### Crystals of three elements: mean nearest-neighbour distance and density

For 9 crystals of three elements, the table gives the mean nearest-neighbour distance and density as calculated with r2SCAN+D3(BJ)-ATM+SOC in the unnamed plane-wave code. The mean atomic mass column is derived from the formula, not computed.

| crystal | structure | mean nearest-neighbour distance (Å) | mean atomic mass (u) | density (g/cm³) |
|---|---|---|---|---|
| ZnBeTe2 | R3m | 2.49 | 82 | 5.421 |
| Al2GaSb3 | P3m1 | 2.65 | 81 | 4.683 |
| MoSO | P4/nmm | 2.25 | 48 | 5.721 |
| Sb2Se2S | R-3m | 2.80 | 87 | 5.477 |
| MoSeS | P-3m1 | 2.47 | 69 | 5.904 |
| GaTlS2 | P-6m2 | 2.47 | 85 | 5.715 |
| LuVO4 | I4_1/amd | 1.79 | 48 | 6.338 |
| Sb4Te3Se3 | C2/m | 2.87 | 111 | 6.022 |
| Bi2Se2S | R-3m | 2.88 | 122 | 7.204 |

In this table, density and mean atomic mass show no clear relation.